# Computed mean nearest-neighbour distance, density, density of states near the Fermi level and formation energy of crystals of space group P-3m1

This data set holds 9 crystals of space group P-3m1 with their mean nearest-neighbour distance, density, density of states near the Fermi level and formation energy, all calculated with PBE using Quantum ESPRESSO 7.5.

```
crystal,mean nearest-neighbour distance (Å),density (g/cm³),DOS within 0.2 eV of the Fermi level (states/eV per atom),formation energy (eV/atom)
Al3Cu,2.67,4.0,0.33,-0.036
TiCrAlC,2.19,4.6,0.48,-0.469
Ti2MoN3,2.12,6.6,0.53,-1.213
LaAl2Pb2,2.97,7.0,0.48,-0.107
TiNb2CN2,2.17,7.2,0.44,-1.125
AuSn2Sb,2.96,8.4,0.48,-0.037
Co3Ni2Ru,2.50,9.5,1.29,0.097
CoPd,2.53,10.3,0.85,0.040
ZrWN2,2.23,11.2,0.29,-0.767
```

Of all entries, LaAl2Pb2 had the largest mean nearest-neighbour distance, at 2.97 Å, and Ti2MoN3 the smallest, at 2.12 Å. In most pairs of crystals, the one with the larger mean nearest-neighbour distance also had the higher formation energy. LaAl2Pb2 and Co3Ni2Ru did not fit this. The mean nearest-neighbour distance of LaAl2Pb2 was larger (2.97 Å against 2.50 Å), but its formation energy, -0.107 eV/atom, was lower than the 0.097 eV/atom of Co3Ni2Ru. Another exception was found for AuSn2Sb, which had a larger mean nearest-neighbour distance than CoPd (2.96 Å and 2.53 Å) but a formation energy that was lower (-0.037 eV/atom and 0.040 eV/atom). Although TiCrAlC and TiNb2CN2 were close in mean nearest-neighbour distance, at 2.19 Å and 2.17 Å, their formation energies of -0.469 eV/atom and -1.125 eV/atom were clearly apart. Since PBE usually overestimates volumes slightly, the densities it gives are usually slightly too low.